Computed effective hole mass, mean nearest-neighbour distance and formation energy of crystals of space group Cm

We computed effective hole mass, mean nearest-neighbour distance and formation energy with r2SCAN in VASP for 15 crystals of space group Cm, and the table gives the results.

| crystal | hole mass (mₑ) | mean nearest-neighbour distance (Å) | formation energy (eV/atom) |
|---|---|---|---|
| Cs4Te5Se | 2.18 | 3.127 | -0.9099 |
| Cd5HgTe6 | 0.17 | 2.840 | -0.5002 |
| ScGe2SbTe5 | 0.19 | 2.798 | -0.4085 |
| MgCd2HgTe2S2 | 0.27 | 2.629 | -0.6821 |
| Mg5TeSe2S2 | 0.79 | 2.605 | -1.4038 |
| ZnBeHgTe3 | 0.24 | 2.552 | -0.3866 |
| BaAg2GeSeS3 | 0.53 | 2.455 | -0.9115 |
| AlGa3InAs4P | 0.32 | 2.441 | -0.4764 |
| AlGaInAsP2 | 0.24 | 2.413 | -0.4965 |
| Al5InAs3P3 | 0.33 | 2.404 | -0.6229 |
| Ga6SbAs2P3 | 0.18 | 2.399 | -0.4148 |
| Y2ScInN4 | 0.62 | 2.318 | -1.5152 |
| LaSc3Bi2O9 | 1.31 | 2.157 | -2.8531 |
| Si5GeSn2C2 | 0.20 | 2.094 | 0.2337 |
| Mg2ZnCd3O6 | 0.71 | 2.025 | -1.8241 |

For most of these crystals, a larger effective hole mass goes along with a lower formation energy. The tendency does not hold for ZnBeHgTe3 and Cd5HgTe6. The effective hole mass is 0.24 mₑ for ZnBeHgTe3 and 0.17 mₑ for Cd5HgTe6, while the formation energy is -0.3866 eV/atom and -0.5002 eV/atom respectively, so the formation energy of ZnBeHgTe3 is higher.

The highest formation energy in the table belongs to Si5GeSn2C2 (0.2337 eV/atom), the lowest to LaSc3Bi2O9 (-2.8531 eV/atom). A mean formation energy of -1.5923 eV/atom holds for the 3 crystals that contain scandium, while the rest average -0.6996 eV/atom. These calculations say nothing about whether every crystal here can actually be made. Some are known only on paper.